This page collects calculated shortest interatomic distance and band gap for 6 crystals that contain boron. The calculations used r2SCAN as implemented in the unnamed code. Only the mean atomic mass is not a calculated value. It is derived from the formula.

| crystal | structure | shortest distance (Å) | mean atomic mass (u) | band gap (eV) |
|---|---|---|---|---|
| BiB | zinc blende | 2.38 | 110 | 0.39 |
| TiB2 | P6/mmm | 1.75 | 23 | 0.00 |
| BP | wurtzite | 1.96 | 21 | 1.19 |
| LiBH4 | P6_3mc | 1.21 | 4 | 7.31 |
| BN | zinc blende | 1.56 | 12 | 5.00 |
| MgB2 | P6/mmm | 1.77 | 15 | 0.00 |

There is a general tendency for the mean atomic mass to be lower in crystals where the band gap is larger. An exception appears with BiB, whose band gap of 0.39 eV exceeds that of MgB2 (0.00 eV). Its mean atomic mass, 110 u, is nevertheless higher than that of MgB2, 15 u.